**Longitudinal speed of sound, formation energy, transverse speed of sound and lattice parameter a for a set of crystals of the Cu3Au type**

For 19 crystals of the Cu3Au type, the longitudinal speed of sound, formation energy, transverse speed of sound and lattice parameter a were calculated in UPET at the PET-OMAD-S level and are listed below.

```
crystal  longitudinal speed of sound (km/s)  formation energy (eV/atom)  transverse speed of sound (km/s)  a (Å)
ZrRh3                                 5.600                      -0.708                              3.05   3.90
TaIr3                                 5.269                      -0.691                              3.09   3.88
LaSn3                                 3.228                      -0.583                              1.46   4.74
Al3Rh                                 6.161                      -0.495                              3.07   3.85
Al3Ir                                 5.664                      -0.457                              2.37   3.85
HfAl3                                 5.093                      -0.373                              2.68   4.06
TaRu3                                 5.690                      -0.203                              2.97   3.85
Cd3Au                                 2.697                      -0.119                              0.74   4.24
TaZn3                                 4.572                      -0.104                              2.62   3.87
LiAl3                                 7.115                      -0.084                              4.29   4.00
VZn3                                  5.379                      -0.071                              2.98   3.76
ZnAg3                                 3.970                      -0.047                              1.91   3.99
RhIr3                                 5.810                      -0.008                              3.43   3.82
LiLa3                                 2.501                      -0.002                              1.29   4.98
Cu3Sn                                 4.138                       0.013                              1.93   3.81
Al3Ag                                 5.308                       0.027                              2.63   4.03
Pt3Ir                                 4.426                       0.063                              2.13   3.89
PtIr3                                 5.127                       0.075                              2.97   3.85
LaY3                                  3.139                       0.109                              1.66   5.04
```

Longitudinal speed of sound and transverse speed of sound tend to rise together here, with some exceptions. One exception: Al3Ir has the higher longitudinal speed of sound (5.664 km/s against 5.127 km/s for PtIr3), yet its transverse speed of sound (2.37 km/s) is lower than that of PtIr3 (2.97 km/s).

The highest transverse speed of sound in the table belongs to LiAl3 (4.29 km/s), the lowest to Cd3Au (0.74 km/s). For the 3 entries that contain lanthanum, the mean transverse speed of sound comes to 1.47 km/s. For the rest it is 2.68 km/s.